Calculated band gap, density and lattice parameter a for crystals with the cubic perovskite structure

Below you'll find the band gap, density and lattice parameter a of 17 crystals with the cubic perovskite structure. Everything was calculated in GPAW 26.7.0 at the SCAN level. The mean atomic mass follows directly from the chemical formula, so no calculation was needed for it.

\begin{tabular}{lrrrr}
\hline
crystal & band gap (eV) & mean atomic mass (u) & density (g/cm³) & a (Å) \\
\hline
CaLiH3 & 1.782 & 10 & 1.77 & 3.606 \\
BaLiH3 & 2.768 & 29 & 3.81 & 4.003 \\
LaAlO3 & 3.999 & 43 & 6.52 & 3.791 \\
SrZrO3 & 3.960 & 45 & 5.33 & 4.133 \\
CsCdH3 & 0.000 & 50 & 5.25 & 4.283 \\
KTaO3 & 2.586 & 54 & 7.04 & 3.984 \\
BaNbO3 & 0.000 & 56 & 6.72 & 4.096 \\
CsScCl3 & 0.000 & 57 & 3.50 & 5.128 \\
CsCdF3 & 3.974 & 60 & 5.64 & 4.464 \\
PbTiO3 & 2.023 & 61 & 8.26 & 3.934 \\
SrHfO3 & 4.297 & 63 & 7.52 & 4.109 \\
BaTaO3 & 0.000 & 73 & 8.89 & 4.090 \\
CsScBr3 & 0.000 & 84 & 4.33 & 5.429 \\
CsGeBr3 & 0.667 & 89 & 4.35 & 5.540 \\
KPbBr3 & 1.843 & 97 & 3.94 & 5.893 \\
CsSnBr3 & 0.668 & 98 & 4.12 & 5.829 \\
CsPbBr3 & 1.868 & 116 & 4.65 & 5.918 \\
\hline
\end{tabular}

In most cases, a crystal with a larger lattice parameter a also has a higher mean atomic mass. SrZrO3 and PbTiO3 don't follow the trend. The lattice parameter a of SrZrO3 is 4.133 Å, that of PbTiO3 3.934 Å, yet SrZrO3 has the lower mean atomic mass: 45 u against 61 u. The range of lattice parameter a runs from 3.606 Å for CaLiH3 up to 5.918 Å for CsPbBr3.